### Calculated Young's modulus and minimum optical phonon frequency of crystals of space group Amm2

Calculated Young's modulus and minimum optical phonon frequency are given for 13 crystals of space group Amm2, using PET-OMat-S as implemented in UPET.

\begin{tabular}{lrr}
\hline
crystal & Young's modulus (GPa) & min. optical phonon at Γ (cm⁻¹) \\
\hline
Pd5RuGe3 & 101.89 & 33.79 \\
CuAg11Sn4 & 43.51 & 34.78 \\
TaWO5 & 198.28 & 50.95 \\
Li3Mg3Ag2 & 33.31 & 62.31 \\
TaNb4P5 & 294.40 & 68.79 \\
Al4As3P & 102.75 & 71.22 \\
Si7Ge & 142.27 & 89.65 \\
CoCu & 170.66 & 92.44 \\
HfNb3CN3 & 334.90 & 120.64 \\
Co9Ag & 196.80 & 121.91 \\
Ti3VW2N6 & 404.06 & 136.02 \\
FeCoB & 298.93 & 154.46 \\
Si3SnC4 & 333.69 & 154.59 \\
\hline
\end{tabular}

In general, Young's modulus and minimum optical phonon frequency rise together in this set. This does not hold for TaWO5 and Al4As3P: TaWO5 has the higher Young's modulus (198.28 GPa against 102.75 GPa), but its minimum optical phonon frequency is lower (50.95 cm⁻¹ against 71.22 cm⁻¹). A mean Young's modulus of 91.21 GPa is found for the 3 crystals that contain silver. The remaining crystals average 238.18 GPa.